**Crystals of space group C2/m that contain nitrogen: minimum direct gap and density**

This entry collects 10 crystals of space group C2/m that contain nitrogen. For each one, the minimum direct gap and density were calculated with PBE, and the runs were done in VASP.

<table>
<tr><th>crystal</th><th>minimum direct gap (eV)</th><th>density (g/cm³)</th></tr>
<tr><td>Al4GaN5</td><td>3.6</td><td>4.7</td></tr>
<tr><td>Sc2Al3InN6</td><td>2.0</td><td>4.9</td></tr>
<tr><td>Sc3AlIn2N6</td><td>1.8</td><td>5.7</td></tr>
<tr><td>Sc2Al3GaN6</td><td>1.8</td><td>4.6</td></tr>
<tr><td>YScInN3</td><td>1.2</td><td>6.1</td></tr>
<tr><td>YGa5N6</td><td>1.1</td><td>6.7</td></tr>
<tr><td>SiGe4PbN8</td><td>0.4</td><td>7.0</td></tr>
<tr><td>YSc6GaN8</td><td>0.3</td><td>4.8</td></tr>
<tr><td>ScIn7N8</td><td>0.3</td><td>7.8</td></tr>
<tr><td>ScBN2</td><td>0.2</td><td>3.7</td></tr>
</table>

At 7.8 g/cm³, ScIn7N8 tops the table in density, while ScBN2 sits at the bottom with 3.7 g/cm³. There is no clear trend linking the density to the minimum direct gap in this set.